Crystals of two elements compared by density, Poisson's ratio, bulk modulus and Debye temperature

The table below lists the density, Poisson's ratio, bulk modulus and Debye temperature of 12 crystals of two elements, all calculated with PET-OMat-S in UPET 0.3.1.

```
crystal,density (g/cm³),Poisson's ratio,bulk modulus (GPa),elastic Debye temperature (K)
GeC3 (P-4m2),5.2,0.17,247.63,1007.7
ScFe2 (cubic Laves),6.2,0.20,88.69,444.1
Ge7Sn3 (R3m),5.2,0.26,46.75,249.4
Mg7Cd (P-6m2),2.6,0.26,34.71,322.5
ScCo (CsCl type),5.7,0.30,114.03,413.5
PdIr (P4/mmm),16.8,0.30,249.53,357.7
NiIr (Pmmm),16.2,0.30,259.11,384.7
Sr3As2 (Fdd2),3.7,0.31,28.03,181.6
CrPt5 (Cmmm),18.9,0.34,219.82,276.1
Pd3Pt (Cu3Au type),13.9,0.39,181.20,242.7
ZrNb2 (cubic Laves),7.5,0.43,131.25,203.2
Mo3Te (Fm-3m),10.2,0.43,175.91,207.2
```

Of all the crystals in the table, CrPt5 has the highest density at 18.9 g/cm³, while Mg7Cd has the lowest density at 2.6 g/cm³. If you sort the crystals by bulk modulus, the density generally climbs along with it, if not at every single step. Not all crystals follow this pattern. The bulk modulus is higher for GeC3 (247.63 GPa) than for ZrNb2 (131.25 GPa), whereas the density of GeC3 (5.2 g/cm³) is lower than that of ZrNb2 (7.5 g/cm³). Comparing NiIr with CrPt5 gives a further exception. Although NiIr has the higher bulk modulus of the two (259.11 GPa versus 219.82 GPa), its density is lower: 16.2 g/cm³ for NiIr and 18.9 g/cm³ for CrPt5.